# Mean nearest-neighbour distance, effective electron mass, minimum direct gap and effective hole mass of crystals that contain zirconium

The table lists the mean nearest-neighbour distance, effective electron mass, minimum direct gap and effective hole mass of 6 crystals that contain zirconium, calculated with PBEsol in VASP.

```
crystal              mean nearest-neighbour distance (Å)  electron mass (mₑ)  minimum direct gap (eV)  hole mass (mₑ)
ZrGe2SnO8 (Pmm2)                                  1.9329                0.23                      0.9            1.62
ZrHfO4 (P2_12_12)                                 2.0348                1.40                      4.4            2.39
Zr2SnPbO6 (Pmm2)                                  2.1169                0.35                      1.7            0.55
ZrTi2Pb3O9 (P4/mmm)                               2.1275                0.72                      1.6            0.42
Zr3HfO8 (R-3m)                                    2.1828                0.81                      3.7            0.71
Na2Zr3Cl8 (R3m)                                   2.6037                2.75                      0.5            2.23
```

For the mean nearest-neighbour distance, the extremes are Na2Zr3Cl8 at 2.6037 Å and ZrGe2SnO8 at 1.9329 Å. In most cases, a crystal with a larger mean nearest-neighbour distance also has a larger effective electron mass. ZrTi2Pb3O9 goes against this tendency. Its mean nearest-neighbour distance is larger than that of ZrHfO4 (2.1275 Å against 2.0348 Å), yet its effective electron mass, 0.72 mₑ, is smaller than the 1.40 mₑ of ZrHfO4. Not all of these crystals are necessarily possible to make, and some exist only on paper. Calculations like these cannot settle that question.